**Comparing defect formation energy, maximum shift of a host atom, maximum atomic spin moment and outward shift of the neighbours across point defects in crystals that contain hydrogen**

For 11 point defects in crystals that contain hydrogen, we compute the defect formation energy, maximum shift of a host atom, maximum atomic spin moment and outward shift of the neighbours with r2SCAN, using the unnamed plane-wave code, and collect the results in the table below.

```
crystal       crystal structure                                                              defect  defect formation energy (eV)  max. shift of a host atom (Å)  max. spin moment of an atom (μB)  mean outward shift of neighbours (Å)
LiHO                          –                                  H vacancy, sheet, cell of 23 atoms                         2.954                           0.14                              0.76                                  0.14
MnNiHO3                  Cmc2_1                                        Mn vacancy, cell of 23 atoms                         6.218                           0.33                              2.54                                  0.14
ZnH2O2                        –                                  H vacancy, sheet, cell of 34 atoms                         2.927                           0.11                              0.41                                  0.10
HC2N3                    Cmc2_1                                         H vacancy, cell of 47 atoms                         2.249                           0.15                              0.49                                  0.07
LiH                   rock salt                                         H vacancy, cell of 53 atoms                         0.579                           0.05                              0.01                                  0.05
MnHO2                    P2_1/c                           O vacancy (4-fold site), cell of 31 atoms                         3.848                           0.48                              3.75                                  0.03
LaH2F                    P6/mmm                                         F vacancy, cell of 31 atoms                         6.663                           0.33                              0.06                                  0.03
CsCaH3                     R-3m  H vacancy, −1% biaxial strain in the (111) plane, cell of 44 atoms                         1.372                           0.04                              0.03                                  0.01
NaLi3H4                   Pm-3m                                        Na vacancy, cell of 31 atoms                         3.323                           0.11                              0.06                                 −0.01
LiH3C3N3ClO3                R3m                                         H vacancy, cell of 27 atoms                         2.930                           0.49                              0.44                                 −0.46
MgAl2H8                       –                                 Al vacancy, sheet, cell of 43 atoms                         6.747                           0.75                              0.69                                 −0.49
```

The O vacancy in MnHO2 has the largest maximum atomic spin moment in the table (3.75 μB), and the H vacancy in LiH has the smallest maximum atomic spin moment (0.01 μB). As a rule, the table shows a larger maximum shift of a host atom for crystals whose maximum atomic spin moment is larger. The trend breaks for the H vacancy in LiHO and the H vacancy in LiH3C3N3ClO3. Although the maximum atomic spin moment of the H vacancy in LiHO is larger (0.76 μB, compared with 0.44 μB for the H vacancy in LiH3C3N3ClO3), the maximum shift of a host atom of the H vacancy in LiHO is smaller (0.14 Å, compared with 0.49 Å). For the maximum atomic spin moment, we find a mean of 1.58 μB among the 5 crystals that contain oxygen and a mean of 0.22 μB among the others.

The defects are neutral, and their energies are for atoms exchanged with the pure elements.